Using VASP 6.6.1 and r2SCAN, we determined the maximum atomic spin moment, defect formation energy, gap between filled and empty levels and outward shift of the neighbours of 11 point defects in crystals that contain oxygen. The table summarizes these results.

| crystal | crystal structure | defect | max. spin moment of an atom (μB) | defect formation energy (eV) | gap between filled and empty levels (eV) | mean outward shift of neighbours (Å) |
|---|---|---|---|---|---|---|
| MgV2O6 | C2/m | Mg-on-V antisite, cell of 27 atoms | 0.4 | 4.989 | 1.7 | −0.02 |
| SiGeO4 | P-42_1m | Ge vacancy, cell of 23 atoms | 0.5 | 11.592 | 0.0 | 0.09 |
| BPO4 | I-4 | B vacancy, cell of 29 atoms | 0.5 | 11.926 | 1.0 | 0.11 |
| Mg2BiSb3O12 | Cmm2 | Mg vacancy (site 1 of 2), cell of 35 atoms | 0.4 | 10.765 | 0.0 | 0.05 |
| ZrSi3O8 | Cmmm | Si vacancy (site 2 of 2), cell of 23 atoms | 0.7 | 12.784 | 0.0 | 0.16 |
| YClO | P4/nmm | Cl vacancy, cell of 23 atoms | 0.1 | 4.481 | 0.6 | −0.03 |
| ZrHfO4 | I4_1/a | Zr vacancy, cell of 23 atoms | 0.7 | 16.906 | 0.7 | 0.03 |
| Rh2O3 | R-3c | Rh vacancy, cell of 39 atoms | 0.3 | 1.858 | 0.2 | 0.10 |
| La2O3 | Ia-3 | La vacancy (site 1 of 2), cell of 39 atoms | 0.5 | 14.107 | 0.0 | 0.48 |
| MgZnO2 | Cm | Mg vacancy (site 1 of 3), cell of 35 atoms | 0.3 | 9.027 | 0.0 | 0.23 |
| HfSiO4 | I4_1/amd | Hf vacancy, cell of 35 atoms | 0.5 | 19.573 | 0.0 | 0.13 |

The extremes of the defect formation energy were 19.573 eV for the Hf vacancy in HfSiO4 and 1.858 eV for the Rh vacancy in Rh2O3. The maximum atomic spin moment tended to rise with the defect formation energy. Against this tendency, the defect formation energy of the Hf vacancy in HfSiO4 (19.573 eV) exceeded that of the Si vacancy in ZrSi3O8 (12.784 eV), while the maximum atomic spin moment of the Hf vacancy in HfSiO4, at 0.5 μB, was smaller than that of the Si vacancy in ZrSi3O8, at 0.7 μB. For the 3 crystals that contain silicon, the mean defect formation energy came to 14.650 eV. For the remaining crystals it came to 9.257 eV. Defect energies were computed for neutral defects, taking the pure elements as the reservoir for exchanged atoms.